**Point defects in crystals that contain tantalum, with calculated density of states near the Fermi level and substitution energy**

Listed here are 10 point defects in crystals that contain tantalum together with their density of states near the Fermi level and substitution energy. The values were computed with LDA in VASP.

| crystal | crystal structure | defect | DOS within 0.4 eV of the Fermi level (states/eV per atom) | substitution energy (eV) |
|---|---|---|---|---|
| Ta3Nb2 | C2/m | Pb-doped, cell of 25 atoms | 1.1 | 0.4 |
| Ta2Si | Ibam | As-doped, −1% biaxial strain in the (100) plane, cell of 24 atoms | 0.6 | 0.9 |
| TiTaW2Mo4 | R-3m | Hf-doped, cell of 32 atoms | 0.6 | 0.3 |
| Ta2Nb4C3 | Cm | Sn-doped, cell of 27 atoms | 0.4 | 2.6 |
| TaNb2CN2 | C2 | P-doped, +2.4% biaxial strain in the (100) plane, cell of 24 atoms | 0.4 | 0.2 |
| TaNbC2 | R-3m | Hf-doped, cell of 28 atoms | 0.3 | -1.0 |
| TiTaAl6 | Cmmm | Sn-doped, +1.5% biaxial strain in the (001) plane, cell of 32 atoms | 0.3 | 0.7 |
| HfTaC2 | P4/mmm | B-doped, cell of 32 atoms | 0.2 | 0.3 |
| Ta3AlC2 | P6_3/mmc | Si-doped, cell of 48 atoms | 0.2 | 0.2 |
| TaNbN2 | Pmm2 | P-doped, cell of 32 atoms | 0.1 | 3.5 |

A plot of the density of states near the Fermi level against the substitution energy for these crystals would show no clear trend. Of all entries, P-doped TaNbN2 has the highest substitution energy (3.5 eV) and Hf-doped TaNbC2 the lowest (-1.0 eV).

The defects are neutral, and their energies refer to atoms exchanged with the pure elements.